Effective hole mass, mean nearest-neighbour distance and effective electron mass of crystals of three elements

The table lists the effective hole mass, mean nearest-neighbour distance and effective electron mass of 11 crystals of three elements, calculated with LDA in CP2K 2026.2.

| crystal | structure | hole mass (mₑ) | mean nearest-neighbour distance (Å) | electron mass (mₑ) |
|---|---|---|---|---|
| K7NaS4 | P-43m | 2.879 | 3.057 | 0.35 |
| KAgBr2 | P4/mmm | 0.623 | 2.977 | 0.22 |
| Zn2Cd5S7 | R3m | 0.307 | 2.418 | 0.11 |
| Ga4AsP3 | R3m | 0.174 | 2.348 | 0.16 |
| Na3BS3 | C2/c | 1.626 | 2.226 | 1.36 |
| Mg3Zn2O5 | R-3m | 1.161 | 2.100 | 0.31 |
| Al6PN5 | P-6m2 | 1.541 | 1.883 | 0.25 |
| Ca3SO6 | P2_1/m | 1.144 | 1.850 | 0.55 |
| TiSiO4 | P-42_1m | 1.821 | 1.791 | 1.94 |
| B2AsN | P-6m2 | 0.085 | 1.735 | 0.09 |
| InB2N3 | P6_3/mcm | 1.024 | 1.553 | 0.33 |

The largest mean nearest-neighbour distance belongs to K7NaS4, the smallest to InB2N3. No clear trend links effective electron mass and mean nearest-neighbour distance across these crystals.